The table lists the volume per atom and Poisson's ratio of 8 crystals of two elements, calculated with PET-OMat-S in UPET.

| crystal | structure | volume per atom (Å³) | Poisson's ratio |
|---|---|---|---|
| CrC | rock salt | 8.424 | 0.241 |
| Al2O3 | Fdd2 | 8.605 | 0.255 |
| CoNi3 | R-3m | 10.771 | 0.289 |
| MnAl2 | fluorite | 17.233 | 0.292 |
| Ta3Al5 | P4/mmm | 16.471 | 0.297 |
| TlBr | rock salt | 38.823 | 0.321 |
| NiS | P4_2/mmc | 15.837 | 0.402 |
| ZnAu3 | Cu3Au type | 17.179 | 0.435 |

The highest Poisson's ratio in the table belongs to ZnAu3 (0.435), the lowest to CrC (0.241). Where the Poisson's ratio is higher, the volume per atom is usually larger too. Against this tendency, NiS combines a higher Poisson's ratio than MnAl2 (0.402 against 0.292) with a volume per atom that is smaller (15.837 Å³ against 17.233 Å³).